# Computed Fermi velocity and elastic constant C44 for crystals that contain iron

For 15 crystals that contain iron, the Fermi velocity and elastic constant C44 were calculated with PBE using the unnamed plane-wave code and are given below.

| crystal | structure | mean Fermi velocity (×10⁵ m/s) | C44 (GPa) |
|---|---|---|---|
| FeHgPt2 | P4/mmm | 4.588 | 35 |
| FeMo | CsCl type | 3.915 | 101 |
| FePd | R-3m | 3.719 | 56 |
| FeRu | CsCl type | 3.677 | 152 |
| ZnFe2Co | P4/mmm | 3.490 | 120 |
| FeCo3 | Cu3Au type | 3.395 | 129 |
| FePt3 | Cu3Au type | 3.220 | 100 |
| Al2FeCo | Heusler | 3.140 | 142 |
| FePd3 | Cu3Au type | 3.019 | 92 |
| FeCo2Si | Heusler | 3.013 | 133 |
| FePd | CsCl type | 2.804 | 66 |
| AlFe2Co | P4/mmm | 2.345 | 101 |
| InFe2Co | P4/mmm | 2.331 | 81 |
| GaFe2Co | P4/mmm | 2.315 | 99 |
| Fe2NiRu | P4/mmm | 1.863 | 96 |

The elastic constant C44 varies without a discernible dependence on the Fermi velocity.